Listed below are 11 crystals that contain platinum and their maximum atomic spin moment, density and formation energy, each computed in VASP 6.6.1 with PBEsol.

| crystal | structure | max. spin moment of an atom (μB) | density (g/cm³) | formation energy (eV/atom) |
|---|---|---|---|---|
| CoNiPt4 | P4/mmm | 2.0 | 18.266 | -0.08 |
| FeCoNiPt | Imm2 | 2.7 | 12.853 | -0.07 |
| Fe2CoNi3Pt2 | Pmm2 | 2.9 | 12.826 | -0.13 |
| MnFePdPt | Cmmm | 3.5 | 12.424 | -0.03 |
| MnFeCoPt | P4mm | 3.4 | 12.036 | -0.06 |
| CePtBi | half-Heusler | 0.8 | 11.686 | -0.87 |
| FeCo6Pt | P4/mmm | 2.5 | 11.238 | 0.00 |
| CoNi4Cu2Pt | P3m1 | 1.7 | 11.147 | 0.07 |
| CoNi2Pt3Si3 | I-4m2 | 0.2 | 11.010 | -0.20 |
| MnAlAgPt | F-43m | 3.7 | 10.807 | -0.34 |
| Fe8Ni3Pt | P-3m1 | 2.6 | 9.764 | 0.09 |

No tendency linking the formation energy to the density could be identified from these data. The mean formation energy is -0.03 eV/atom among the 6 crystals that contain iron and -0.28 eV/atom among those that do not. The lowest formation energy was calculated for CePtBi, -0.87 eV/atom, whereas Fe8Ni3Pt reaches the highest formation energy in the set, 0.09 eV/atom.